**Density of states near the Fermi level and work function for a set of films with (11-20) faces**

Calculations with PBEsol in VASP have given us the density of states near the Fermi level and work function of 7 films with (11-20) faces, which are set out in the table below.

| crystal | crystal structure | film | DOS within 0.2 eV of the Fermi level (states/eV per atom) | work function (eV) |
|---|---|---|---|---|
| TaCo2Cu(11-20) | P3m1 | 4.0 Å | 1.02 | 4.07 |
| Al5Ga2Cu7(11-20) | – | 10 Å, Ga at the surface | 0.30 | 4.33 |
| TiWC2(11-20) | R-3m | 9.1 Å | 0.37 | 4.30 |
| Y5Hf2B14(11-20) | – | 12 Å, Hf at the surface | 0.45 | 4.17 |
| HfTaSi2(11-20) | R-3m | 5.5 Å | 0.69 | 4.42 |
| ZnCoTe2(11-20) | R3m | 6.2 Å | 0.90 | 4.91 |
| Cr2SbTe(11-20) | P-6m2 | 6.0 Å | 0.56 | 4.43 |

Within this set, the work function does not follow the density of states near the Fermi level in any recognisable way. Among these crystals, ZnCoTe2(11-20) has the largest work function, at 4.91 eV, while TaCo2Cu(11-20) has the smallest, at 4.07 eV.